### Crystals with the rock-salt structure: calculated density and mean nearest-neighbour distance

The following table gives calculated values for the density and mean nearest-neighbour distance of 13 crystals with the rock-salt structure. The calculations were carried out in SevenNet with SevenNet-l3i5. Unlike the other columns, the mean atomic mass does not come from the calculations but from the formula of each crystal.

| crystal | mean atomic mass (u) | density (g/cm³) | mean nearest-neighbour distance (Å) |
|---|---|---|---|
| HoP | 97.95 | 7.25 | 2.820 |
| CaSe | 59.52 | 3.72 | 2.984 |
| BaSe | 108.15 | 4.80 | 3.344 |
| MgSe | 51.64 | 4.10 | 2.754 |
| LiCl | 21.20 | 2.05 | 2.579 |
| CrC | 32.00 | 6.15 | 2.052 |
| CaS | 36.07 | 2.56 | 2.859 |
| SrSe | 83.30 | 4.42 | 3.150 |
| KCl | 37.27 | 1.90 | 3.194 |
| LiF | 12.97 | 2.53 | 2.043 |
| BaS | 84.70 | 4.18 | 3.229 |
| ScSe | 61.96 | 5.00 | 2.740 |
| TlCl | 119.91 | 5.75 | 3.259 |

- Among these crystals, the mean nearest-neighbour distance is largest for BaSe and smallest for LiF, with values of 3.344 Å and 2.043 Å respectively.
- The table suggests a connection between mean nearest-neighbour distance and mean atomic mass. Crystals with a larger mean nearest-neighbour distance usually show a higher mean atomic mass as well.
- The tendency does not hold for every pair. Compare KCl and HoP: KCl has the larger mean nearest-neighbour distance (3.194 Å against 2.820 Å), while its mean atomic mass is lower (37.27 u against 97.95 u).
- The series MgSe 2.754 Å, CaSe 2.984 Å, SrSe 3.150 Å, BaSe 3.344 Å is instructive. Only one element changes, moving down a group of the periodic table, and the mean nearest-neighbour distance rises at every step.
- For SrSe the mean nearest-neighbour distance is 3.150 Å and for KCl it is 3.194 Å, almost the same value. The mean atomic mass, on the other hand, is 83.30 u for SrSe and 37.27 u for KCl.